### Calculated minimum direct gaps of crystals of space group Pm

Using LDA in GPAW 26.7.0, we obtained the minimum direct gaps of 8 crystals of space group Pm. The table shows them. The crystal structures were relaxed with r2SCAN beforehand. The mean atomic mass is not a calculated result. It follows from the formula.

| crystal | mean atomic mass (u) | minimum direct gap (eV) |
|---|---|---|
| Ga7BAs8 | 69 | 0.33 |
| Ga7BP8 | 47 | 0.93 |
| Al3InAs4 | 62 | 1.01 |
| SiGe2Sn3N8 | 46 | 1.03 |
| NaCuH2S2 | 25 | 1.43 |
| Ga7BN8 | 38 | 2.39 |
| Sc3InO6 | 35 | 2.71 |
| ZrHfTi2O8 | 41 | 3.29 |

For minimum direct gap, ZrHfTi2O8 stands at the top with 3.29 eV. Ga7BAs8 stands at the bottom with 0.33 eV. The mean atomic mass largely runs against the minimum direct gap. Crystals with a larger minimum direct gap mostly show a lower mean atomic mass. An exception is ZrHfTi2O8. Its minimum direct gap of 3.29 eV is larger than the 1.43 eV of NaCuH2S2. Its mean atomic mass of 41 u is higher than the 25 u of NaCuH2S2. Along Ga7BN8 2.39 eV, Ga7BP8 0.93 eV, Ga7BAs8 0.33 eV, the minimum direct gap goes down at each step. The series differs in one element, which moves down its group.